The table lists the work function, surface energy and band gap of 9 films that contain cadmium, calculated with PBEsol in GPAW 26.7.0.

```
crystal         crystal structure    film  work function (eV)  surface energy (J/m²)  band gap (eV)
NaCd(010)                    Pmmn  13.1 Å                 2.8                  0.287           0.00
TiCd(100)                  P4/nmm   5.7 Å                 3.8                  1.455           0.00
CdPb(11-20)               WC type   5.1 Å                 3.8                  0.414           0.00
InCd(110)                  P4/nmm   4.5 Å                 4.2                  0.619           0.00
CdSnSe2(110)               P4/mmm  11.6 Å                 4.3                  0.279           0.00
Al2Cd(100)                   Immm   4.3 Å                 4.3                  0.962           0.00
MnAlCdCu(110)                P4mm   4.0 Å                 4.4                  1.468           0.00
CdRh2Sn(110)              Heusler   6.8 Å                 4.7                  1.256           0.00
CdSnSb2(11-20)               P3m1   6.9 Å                 4.9                  0.378           0.00
```

Neither a rising nor a falling trend of the surface energy with the work function can be identified in these data.